**Density of states near the Fermi level and work function computed for single layers**

The density of states near the Fermi level and work function given below for 11 single layers come from calculations with PBEsol in Quantum ESPRESSO.

```json
[
  {"crystal": "TiSnSe2S2", "DOS within 0.2 eV of the Fermi level (states/eV per atom)": 0.20, "work function (eV)": 5.923},
  {"crystal": "ZrSnSe4", "DOS within 0.2 eV of the Fermi level (states/eV per atom)": 0.20, "work function (eV)": 5.832},
  {"crystal": "LiTa2S4", "DOS within 0.2 eV of the Fermi level (states/eV per atom)": 0.35, "work function (eV)": 5.761},
  {"crystal": "Ta2AgS4", "DOS within 0.2 eV of the Fermi level (states/eV per atom)": 0.33, "work function (eV)": 5.642},
  {"crystal": "NbMoSe4", "DOS within 0.2 eV of the Fermi level (states/eV per atom)": 0.68, "work function (eV)": 5.517},
  {"crystal": "HfNbSe4", "DOS within 0.2 eV of the Fermi level (states/eV per atom)": 0.41, "work function (eV)": 5.037},
  {"crystal": "TiBrO", "DOS within 0.2 eV of the Fermi level (states/eV per atom)": 0.51, "work function (eV)": 4.815},
  {"crystal": "CdWMoO6", "DOS within 0.2 eV of the Fermi level (states/eV per atom)": 0.39, "work function (eV)": 4.544},
  {"crystal": "MnFeP2Te6", "DOS within 0.2 eV of the Fermi level (states/eV per atom)": 0.34, "work function (eV)": 4.486},
  {"crystal": "ZrHfBi2ICl", "DOS within 0.2 eV of the Fermi level (states/eV per atom)": 0.51, "work function (eV)": 4.377},
  {"crystal": "LiC12", "DOS within 0.2 eV of the Fermi level (states/eV per atom)": 0.17, "work function (eV)": 3.422}
]
```

Of all the crystals listed, TiSnSe2S2 has the largest work function (5.923 eV) and LiC12 the smallest (3.422 eV). Within this table, the work function and the density of states near the Fermi level show no clear relation to each other. Averaged over the 3 crystals that contain sulfur, the work function is 5.775 eV, whereas the remaining crystals average 4.754 eV.